All the values in the table below come from calculations, not measurements: LAK in VASP 6.6.1 was used to work out the maximum atomic spin moment and gap between filled and empty levels of 9 point defects in crystals that contain lithium. A separate method, PBEsol, was used to relax the crystal structures before these calculations were run.

```
crystal     crystal structure                                                              defect  max. spin moment of an atom (μB)  gap between filled and empty levels (eV)
LiAlO2                   R-3m  Pb-doped, +1% biaxial strain in the (0001) plane, cell of 52 atoms                             0.289                                     0.922
LiNO3                    R-3c                                          Co-doped, cell of 40 atoms                             2.293                                     0.560
Li2SiO3                Cmc2_1                                        Si vacancy, cell of 35 atoms                             0.778                                     0.726
Cs2LiInCl6              Fm-3m                                                             16.7% O                             0.724                                     0.000
LiIO3                    P6_3                                                             16.7% N                             0.608                                     1.202
Li2MnO2                 P-3m1                                                               25% N                             4.494                                     0.000
Li2AlGaO4              C222_1                                                              25% Ti                             0.771                                     0.124
LiNbF6                    R-3                                        Li vacancy, cell of 31 atoms                             0.092                                     0.000
Li3Al2GaO6               C2/m                                          Pb-doped, cell of 36 atoms                             0.215                                     0.564
```

In this table, the gap between filled and empty levels and the maximum atomic spin moment show no clear relation to each other. Two crystals can share nearly the same gap between filled and empty levels and still differ in maximum atomic spin moment: Co-doped LiNO3 has 0.560 eV and 2.293 μB, while Pb-doped Li3Al2GaO6 has 0.564 eV and 0.215 μB. The maximum atomic spin moment ranges from 0.092 μB for the Li vacancy in LiNbF6 up to 4.494 μB for Li2MnO2 with 25% N.